For 10 crystals of two elements, the density, density of states near the Fermi level and volume per atom given below were calculated with PBEsol in CP2K. Unlike the other columns, the mean atomic mass comes from the formula, not from the calculations.

```
crystal	structure	density (g/cm³)	DOS within 0.2 eV of the Fermi level (states/eV per atom)	volume per atom (Å³)	mean atomic mass (u)
HfMo	CsCl type	12.8	1.713	17.77	137
CuPt2	I4/mmm	18.0	1.238	13.96	151
Ru9Re	P-6m2	13.4	0.793	13.60	110
FeNi	P4/mmm	8.8	0.597	10.84	57
Al2Rh	antifluorite	5.2	0.480	16.64	52
Al2Ir	antifluorite	8.1	0.419	16.86	82
Ga2Pt	antifluorite	10.6	0.389	17.40	112
RuB2	Pmmn	7.6	0.222	8.92	41
TaGa3	I4/mmm	10.4	0.205	15.54	98
Ge5Sn3	Cm	5.3	0.136	28.24	90
```

Crystals with a higher density tend to have a higher mean atomic mass as well. Compared with Ge5Sn3, FeNi has a higher density (8.8 g/cm³ against 5.3 g/cm³) but a lower mean atomic mass (57 u against 90 u), contrary to the trend. The volume per atom of Ge5Sn3 is 28.24 Å³, against 10.84 Å³ for FeNi. This larger volume more than offsets the heavier atoms of Ge5Sn3, so Ge5Sn3 is the less dense of the two, density being mean atomic mass over volume per atom.